**Summary of lattice parameter a and density for crystals with the antifluorite structure**

Calculations with PBE in VASP 6.6.1 were carried out for 13 crystals with the antifluorite structure, and the resulting lattice parameter a and density are collected below. The column of mean atomic mass is derived from the chemical formula alone.

```
crystal,a (Å),density (g/cm³),mean atomic mass (u)
Tl2Se,7.567,7.5,162.6
Ta2Ag,6.280,12.6,156.6
Pt2F,5.704,14.6,136.4
Cs2I,9.527,3.0,130.9
Rb2Hg,8.952,3.4,123.8
Sr2Os,7.257,6.4,121.8
In2Se,7.383,5.1,102.9
Cs2Be,9.072,2.4,91.6
Sn2S,6.958,5.3,89.8
Mg2Hf,6.941,4.5,75.7
Pd2C,5.351,9.7,75.0
Ga2Se,6.877,4.5,72.8
Nb2B,5.633,7.3,65.5
```

The density and the lattice parameter a tend to move in opposite directions, a higher density usually being accompanied by a smaller lattice parameter a. The tendency does not hold for Tl2Se compared with Ga2Se. With density values of 7.5 g/cm³ and 4.5 g/cm³, their lattice parameters a are 7.567 Å and 6.877 Å, so the lattice parameter a of Tl2Se is larger.